For 11 crystals of two elements, the density and volume per atom were calculated with PBE in the unnamed code, and the results are collected in the table. The mean atomic mass in the table is not a result of the calculations but follows directly from the chemical formula.

```
crystal    structure  density (g/cm³)  volume per atom (Å³)  mean atomic mass (u)
SiN          WC type             3.99                   8.8                 21.05
SiB6            P6mm             2.24                   9.8                 13.28
GaN           P4/mmm             6.75                  10.3                 41.87
TeO4        P4_2/nmc             5.80                  11.0                 38.32
Zr3F2         I4/mmm             5.81                  17.8                 62.33
NbW2          rutile            12.11                  21.1                153.53
SnCl3     Cu3Au type             3.97                  23.5                 56.27
Ta2Sn3         P-3m1            10.02                  23.8                143.61
CdS      zinc blende             4.61                  26.0                 72.23
YSc2          P6/mmm             3.65                  27.1                 59.61
In5Sb         P4/mmm             6.92                  27.8                115.98
```

As a rule, the crystals with the larger volume per atom are also those whose mean atomic mass is higher. YSc2 and NbW2 go against this tendency. The volume per atom of YSc2 is larger (27.1 Å³ against 21.1 Å³), while its mean atomic mass is lower: 59.61 u against 153.53 u. The volume per atom ranges from 8.8 Å³ for SiN to 27.8 Å³ for In5Sb.